### Survey of mean nearest-neighbour distance and formation energy in crystals that contain zirconium

For this screening we calculated the mean nearest-neighbour distance and formation energy of 9 crystals that contain zirconium using SevenNet-0+D3(BJ) as implemented in SevenNet, and the results are collected in the table. Unlike the other columns, the mean atomic mass is taken straight from the formula.

```
crystal	mean nearest-neighbour distance (Å)	mean atomic mass (u)	formation energy (eV/atom)
ZrHfTi2Se8 (Cmm2)	2.541	83	-1.10
ZrHfTi2O8 (Cmm2)	1.981	41	-3.28
BaSr3Zr4O12 (Im-3m)	2.267	48	-3.31
ZrHfTi2O8 (I-4)	1.903	41	-3.32
Zr3HfSe8 (P-42m)	2.724	90	-1.22
Zr2HfTiO8 (I-42m)	1.994	45	-3.39
La2Zr2O7 (Fd-3m)	2.179	52	-3.56
Ba3Zr2HfO9 (P4/mmm)	2.274	61	-3.41
ZrTiO4 (R-3m)	2.081	34	-3.15
```

Among these crystals, Zr3HfSe8 has the largest mean nearest-neighbour distance, at 2.724 Å, while ZrHfTi2O8 (I-4) has the smallest mean nearest-neighbour distance, at 1.903 Å. The mean atomic mass and the mean nearest-neighbour distance follow each other fairly well. A higher mean atomic mass usually means a larger mean nearest-neighbour distance. An exception to this trend shows up with ZrHfTi2O8 (Cmm2) and ZrTiO4. Although ZrHfTi2O8 (Cmm2) has the higher mean atomic mass of the two (41 u against 34 u), its mean nearest-neighbour distance is smaller, at 1.981 Å against 2.081 Å.

Keep in mind that these calculations say nothing about whether every crystal here can be made. Some are known only on paper.